**Density and mean nearest-neighbour distance for crystals that contain titanium**

The data set covers 14 crystals that contain titanium. Their density and mean nearest-neighbour distance are computed values, from PBEsol calculations run in VASP. The column giving mean atomic mass is obtained from each formula and is not an outcome of the calculations.

| crystal | structure | density (g/cm³) | mean nearest-neighbour distance (Å) | mean atomic mass (u) |
|---|---|---|---|---|
| Hf3Ti2Ge3 | P6_3/mcm | 10.26 | 2.6803 | 106.1 |
| HfTi5Sn4 | P4/m | 7.69 | 2.7487 | 89.3 |
| TiCo8W3 | P-4m2 | 12.74 | 2.4314 | 89.2 |
| Ti4Pd3Ir | P4/mmm | 9.64 | 2.6897 | 87.9 |
| TiNiCu6 | Pmm2 | 8.60 | 2.4932 | 61.0 |
| TiAlBi2O6 | Fm-3m | 8.61 | 2.0623 | 58.9 |
| Ti5Ge3 | P6_3/mcm | 6.06 | 2.5679 | 57.2 |
| Ti2V2SiGe | P4mm | 5.75 | 2.5369 | 49.7 |
| Ba4ZrTi3O12 | Im-3m | 6.16 | 2.1590 | 48.8 |
| TiCo6Si6 | P6/mmm | 6.39 | 2.3398 | 43.8 |
| TiMoN2 | Pmma | 7.41 | 2.1376 | 43.0 |
| Zr3Ti4N7 | C2/m | 6.39 | 2.1388 | 40.2 |
| Ti7NbN8 | C2/m | 5.92 | 2.0926 | 33.8 |
| YTiC4 | Pmmm | 5.50 | 1.8426 | 30.8 |

HfTi5Sn4 has the largest mean nearest-neighbour distance of all entries, at 2.7487 Å. At the other end is YTiC4, with 1.8426 Å. As a rule, though not without exception, a larger mean nearest-neighbour distance is accompanied by a higher mean atomic mass in this set. The trend does not hold for TiCo6Si6 and TiAlBi2O6. Although TiCo6Si6 has the larger mean nearest-neighbour distance of the two (2.3398 Å versus 2.0623 Å), its mean atomic mass of 43.8 u is lower than that of TiAlBi2O6 (58.9 u). Ti5Ge3 and TiCo8W3 also run against the trend. At 2.5679 Å, the mean nearest-neighbour distance of Ti5Ge3 is larger than that of TiCo8W3, which is 2.4314 Å. Even so, Ti5Ge3 has the lower mean atomic mass: 57.2 u, compared with 89.2 u for TiCo8W3.